**Maximum shift of a host atom, defect formation energy and outward shift of the neighbours for a set of germanium vacancies**

In the table below are the maximum shift of a host atom, defect formation energy and outward shift of the neighbours of 9 germanium vacancies. These values were not taken from elsewhere but calculated by us with PBEsol in GPAW.

| crystal | crystal structure | defect | max. shift of a host atom (Å) | defect formation energy (eV) | mean outward shift of neighbours (Å) |
|---|---|---|---|---|---|
| Ge4SeS7 | R3m | Ge vacancy (next to 6 S), cell of 23 atoms | 0.1 | 4.6 | 0.042 |
| SiGeO4 | P-42_1m | Ge vacancy, cell of 23 atoms | 0.1 | 11.1 | 0.079 |
| GeTe | R3m | Ge vacancy, +1% biaxial strain in the (0001) plane, cell of 31 atoms | 0.1 | 0.5 | 0.013 |
| SiGe | Cm | Ge vacancy (site 1 of 4), cell of 31 atoms | 0.3 | 3.2 | −0.303 |
| SiGe7 | Cmm2 | Ge vacancy (site 3 of 5), cell of 31 atoms | 0.4 | 2.4 | −0.353 |
| Si3Ge | P-4m2 | Ge vacancy, cell of 63 atoms | 0.5 | 3.5 | −0.385 |
| Si9Ge | I-4m2 | Ge vacancy, cell of 49 atoms | 0.5 | 3.2 | −0.405 |
| Si3Ge5 | Cm | Ge vacancy (site 4 of 5), cell of 31 atoms | 0.5 | 2.9 | −0.391 |
| SiGeN2O | Cm | Ge vacancy, cell of 29 atoms | 0.5 | 10.2 | −0.098 |

Looking across the table, the outward shift of the neighbours and the maximum shift of a host atom mostly move in opposite directions, so that a larger outward shift of the neighbours usually comes with a smaller maximum shift of a host atom. Against this trend, the Ge vacancy in SiGeN2O combines a larger outward shift of the neighbours than the Ge vacancy in SiGe7 (−0.098 Å versus −0.353 Å) with a maximum shift of a host atom that is larger (0.5 Å versus 0.4 Å). Among these crystals, the Ge vacancy in SiGeO4 has the largest outward shift of the neighbours, at 0.079 Å, while the Ge vacancy in Si9Ge has the smallest, at −0.405 Å. Defect energies are reported for neutral defects, with atoms exchanged against the pure elements.